For 8 crystals that contain lanthanum, the volume per atom and density were calculated with SevenNet-l3i5 in SevenNet and are given in the table. Unlike the other columns, the mean atomic mass needs no calculation beyond the formula.

```
crystal      structure  volume per atom (Å³)  mean atomic mass (u)  density (g/cm³)
La2Zr2O7        Cmc2_1                 15.30                 52.02             5.65
La2ScTiO6       P4/mmm                 12.99                 46.66             5.97
La2ScAlO6       P4/mcc                 12.27                 44.58             6.03
NaLaSn2O6       P4/mmm                 13.61                 49.53             6.04
LaTiSeO2        P4/mmm                 16.30                 59.55             6.07
LaAlO3          I4/mcm                 11.13                 42.78             6.38
CsLaSn2O6        I-42m                 14.48                 60.52             6.94
LaIr2      cubic Laves                 19.34                174.45            14.98
```

The largest volume per atom in the table belongs to LaIr2 (19.34 Å³), the smallest to LaAlO3 (11.13 Å³). Mean atomic mass and volume per atom tend to rise together in this table. An exception: CsLaSn2O6, with mean atomic mass 60.52 u, has a volume per atom of 14.48 Å³, while La2Zr2O7, with mean atomic mass 52.02 u, has 15.30 Å³. So CsLaSn2O6 has the higher mean atomic mass, but its volume per atom is smaller.